Crystals with the Heusler structure: calculated minimum optical phonon frequency, elastic constant C44 and lattice parameter a

Calculations with UPET at the PET-OMat-S level supply the minimum optical phonon frequency, elastic constant C44 and lattice parameter a of the 18 crystals with the Heusler structure assembled in the table.

```
crystal  min. optical phonon at Γ (cm⁻¹)  C44 (GPa)  a (Å)
Sr2NdIn                               44      18.83   8.45
Li2CdPb                               64      26.97   6.86
Ca2HgSb                               69      16.38   7.67
InAg2Au                               83      44.73   6.71
Zr2MnAl                               84      38.40   6.59
InNi2Sn                               91      29.28   6.32
MgCd2Ag                               92      35.84   6.85
ZnNi2Pb                              107      20.61   6.19
AgPd2Ge                              109       4.14   6.35
GaCu2Ir                              119      76.06   5.97
MnNi2Sb                              124      67.62   6.05
TaAgIr2                              129     134.73   6.35
CoCuAg2                              131      71.54   6.18
TaV2W                                131      21.73   6.25
InNi2Ag                              138      80.34   6.17
TiNi2Cu                              154     101.96   5.80
TiV2W                                166      26.67   6.20
TaAlRu2                              168     118.64   6.18
```

TiNi2Cu has the smallest lattice parameter a in the table, 5.80 Å, whereas that of Sr2NdIn, 8.45 Å, is the largest. Taken together, the entries show the minimum optical phonon frequency falling as the lattice parameter a grows in most cases, so that a larger lattice parameter a mostly goes with a lower minimum optical phonon frequency. A counterexample is provided by TiV2W, whose lattice parameter a is larger than that of GaCu2Ir (6.20 Å against 5.97 Å) while its minimum optical phonon frequency is higher (166 cm⁻¹ against 119 cm⁻¹). With almost matching lattice parameters a of 6.19 Å and 6.20 Å, ZnNi2Pb and TiV2W nonetheless differ distinctly in minimum optical phonon frequency (107 cm⁻¹ versus 166 cm⁻¹). A mean lattice parameter a of 5.98 Å is found for the 3 crystals that contain copper, whereas the others reach an average of 6.61 Å.